Calculated change in volume per atom and density of states near the Fermi level of point defects in crystals that contain aluminium

The table below gives the change in volume per atom and density of states near the Fermi level of 14 point defects in crystals that contain aluminium. I calculated all values with PBE in VASP.

\begin{tabular}{lrrrr}
\hline
crystal & crystal structure & defect & change in volume (\%) & DOS within 0.4 eV of the Fermi level (states/eV per atom) \\
\hline
Ti4AlCdC2 & P-6m2 & Fe-doped, cell of 32 atoms & -0.81 & 0.674 \\
BaAlGe & P-6m2 & Ga-doped, +2.25\% biaxial strain in the (0001) plane, cell of 24 atoms & -0.17 & 0.554 \\
Al4Co & R-3m & 25\% Mn & 0.85 & 0.513 \\
AlFeCo2 & P4/mmm & 25\% Ge & 0.34 & 0.491 \\
Al & fcc & 3.7\% Pb & 4.13 & 0.452 \\
SrAl4 & I4/mmm & Zr-doped, cell of 25 atoms & -4.01 & 0.437 \\
Al3Ag & P4/mmm & 16.7\% Si, −1\% biaxial strain in the (001) plane & 0.20 & 0.361 \\
AlCu & P4/mmm & Ag-doped, cell of 32 atoms & -0.34 & 0.261 \\
Li9Al4 & C2/m & Si-doped, cell of 26 atoms & -2.20 & 0.244 \\
AlCuPt2 & P4/mmm & 25\% Sn & 3.42 & 0.240 \\
Al10WMo & P312 & Zn-doped, cell of 36 atoms & -0.03 & 0.215 \\
AlB4Sb5 & R3m & Se-doped, cell of 30 atoms & -0.86 & 0.183 \\
SrAl2Si2 & P-3m1 & Sn-doped, cell of 30 atoms & 1.41 & 0.161 \\
Al3PN2 & P3m1 & Zn-doped, cell of 36 atoms & 0.26 & 0.069 \\
\hline
\end{tabular}

The change in volume per atom ranges from −4.01 % for Zr-doped SrAl4 to 4.13 % for Al with 3.7% Pb. Across this set, the density of states near the Fermi level gives no reliable indication of the change in volume per atom. A similar density of states near the Fermi level need not mean a similar change in volume per atom. Si-doped Li9Al4 and AlCuPt2 with 25% Sn have densities of states near the Fermi level of 0.244 states/eV per atom and 0.240 states/eV per atom, but changes in volume per atom of −2.20 % and 3.42 %.